# Calculated change in volume per atom and distance to the site's neighbours of phosphorus-doped crystals

Listed below are 13 phosphorus-doped crystals together with their change in volume per atom and distance to the site's neighbours, as calculated in the unnamed code at the r2SCAN+D3(BJ) level.

```json
[
  {"crystal": "MoTe4Br", "crystal structure": "P-1", "defect": "P-doped, cell of 24 atoms", "change in volume (%)": -2.01, "mean distance to neighbours (Å)": 2.648},
  {"crystal": "TiNbSe", "crystal structure": "P4/nmm", "defect": "P-doped, cell of 24 atoms", "change in volume (%)": -1.51, "mean distance to neighbours (Å)": 2.496},
  {"crystal": "W3MoTe4S4", "crystal structure": "Pm", "defect": "P-doped, cell of 24 atoms", "change in volume (%)": -1.45, "mean distance to neighbours (Å)": 2.410},
  {"crystal": "ZrS2", "crystal structure": "CdI2 type", "defect": "P-doped, cell of 27 atoms", "change in volume (%)": -1.41, "mean distance to neighbours (Å)": 2.585},
  {"crystal": "In3Te4", "crystal structure": "R-3m", "defect": "P-doped, cell of 28 atoms", "change in volume (%)": -1.16, "mean distance to neighbours (Å)": 2.535},
  {"crystal": "Mo3TeSeS4", "crystal structure": "Cm", "defect": "P-doped, cell of 45 atoms", "change in volume (%)": -0.88, "mean distance to neighbours (Å)": 2.405},
  {"crystal": "WMoSe2S2", "crystal structure": "P3m1", "defect": "P-doped, cell of 48 atoms", "change in volume (%)": -0.69, "mean distance to neighbours (Å)": 2.411},
  {"crystal": "TiSn2Se6", "crystal structure": "P-3m1", "defect": "P-doped, cell of 36 atoms", "change in volume (%)": -0.57, "mean distance to neighbours (Å)": 2.602},
  {"crystal": "TaSe2", "crystal structure": "P-6m2", "defect": "P-doped, cell of 36 atoms", "change in volume (%)": -0.32, "mean distance to neighbours (Å)": 2.441},
  {"crystal": "TiS3", "crystal structure": "P2_1/m", "defect": "P-doped, cell of 32 atoms", "change in volume (%)": -0.31, "mean distance to neighbours (Å)": 2.576},
  {"crystal": "Zr2TeSe2S", "crystal structure": "P3m1", "defect": "P-doped, cell of 36 atoms", "change in volume (%)": 0.29, "mean distance to neighbours (Å)": 2.505},
  {"crystal": "KNaSe", "crystal structure": "half-Heusler", "defect": "P-doped, cell of 24 atoms", "change in volume (%)": 0.29, "mean distance to neighbours (Å)": 3.144},
  {"crystal": "Sc2C", "crystal structure": "CdI2 type", "defect": "P-doped, cell of 27 atoms", "change in volume (%)": 2.98, "mean distance to neighbours (Å)": 2.488}
]
```

For the distance to the site's neighbours, the extremes are P-doped KNaSe (3.144 Å) and P-doped Mo3TeSeS4 (2.405 Å), the former being the largest and the latter the smallest. Across the table, the change in volume per atom does not follow the distance to the site's neighbours in any clear way. Compare P-doped Zr2TeSe2S and P-doped Sc2C: their distances to the site's neighbours are almost equal, at 2.505 Å and 2.488 Å, whereas their changes in volume per atom differ markedly, at 0.29 % and 2.98 %.